Here we compare 16 point defects in crystals that contain antimony by their change in volume per atom and substitution energy. The values are not measured but calculated, with PET-OMat-S in UPET.

```
crystal     crystal structure                                                              defect  change in volume (%)  substitution energy (eV)
Ga2SbAs                   R3m                                          Se-doped, cell of 32 atoms                  -0.5                    -0.549
SrZn2Sb2                P-3m1                                          Ge-doped, cell of 30 atoms                  -1.5                     0.644
Li2AgSb                  Cmcm                                          Ge-doped, cell of 32 atoms                  -2.0                     0.890
Cd2Sn2Sb3P                 C2                                          Pb-doped, cell of 32 atoms                   0.6                     0.469
Al2GaInSb4                 Pm                                          Hg-doped, cell of 32 atoms                   0.8                     0.657
SrLiSb                   Pnma                                          Se-doped, cell of 24 atoms                  -1.2                    -0.729
Al3SbAs2                I-4m2                                          Ge-doped, cell of 30 atoms                  -1.3                     0.603
RuSb2                    Pnnm                                          Cu-doped, cell of 24 atoms                   0.7                     1.159
GaInSbP                   R3m                                          Pb-doped, cell of 28 atoms                   1.3                     0.778
Ga7Sb3As3P                 P1                                          Si-doped, cell of 28 atoms                  -0.1                     0.902
AlIn2Sb2As               P3m1  Mg-doped, +2% biaxial strain in the (0001) plane, cell of 24 atoms                   0.0                     0.054
Na3Sb                P6_3/mmc                                          Ca-doped, cell of 24 atoms                   0.9                    -0.380
CdSnSbP                   R3m                                           S-doped, cell of 28 atoms                   0.7                    -0.784
GeSb2Te4                 R-3m                                          Br-doped, cell of 28 atoms                   0.2                    -0.255
Sb                       R-3m                                          Au-doped, cell of 32 atoms                  -3.1                     0.345
AlGa2SbAs2               P3m1                                          Se-doped, cell of 24 atoms                   1.2                    -0.047
```

In this table, change in volume per atom and substitution energy show no clear relation to each other. The highest substitution energy in the table belongs to Cu-doped RuSb2, at 1.159 eV, and the lowest to S-doped CdSnSbP, at -0.784 eV.